Computed band gap and mean nearest-neighbour distance for a set of crystals of space group I4_1/amd

With VASP, the band gap and mean nearest-neighbour distance were computed at the r2SCAN level for 14 crystals of space group I4_1/amd, which are collected in the following table. The mean atomic mass listed in the table follows from the formula of each crystal rather than from the computed results.

```
crystal  band gap (eV)  mean atomic mass (u)  mean nearest-neighbour distance (Å)
TaMo             0.000                   138                               2.7899
ZrSiSe4          1.096                    73                               2.3530
HfCdN2           1.016                    80                               2.2089
ZrSiS4           1.859                    41                               2.2058
MoB              0.000                    53                               2.0899
YAlN2            1.583                    36                               2.0375
LiGaO2           4.154                    27                               1.9710
GeO2             3.063                    35                               1.8819
BiVO4            2.845                    54                               1.8295
YAsO4            4.716                    38                               1.7960
ScVO4            2.992                    27                               1.7781
ScAsO4           4.540                    31                               1.7689
ZrSiO4           5.228                    31                               1.7101
YPO4             6.605                    31                               1.6668
```

Averaged over the 8 crystals that contain oxygen, the band gap is 4.268 eV. For the other crystals the average is 0.926 eV. Crystals with a larger mean nearest-neighbour distance tend to have a smaller band gap. One deviation is found for ZrSiSe4 and MoB. The mean nearest-neighbour distance is 2.3530 Å for ZrSiSe4 and 2.0899 Å for MoB, while the band gap is 1.096 eV and 0.000 eV, so the band gap of ZrSiSe4 is larger despite its larger mean nearest-neighbour distance.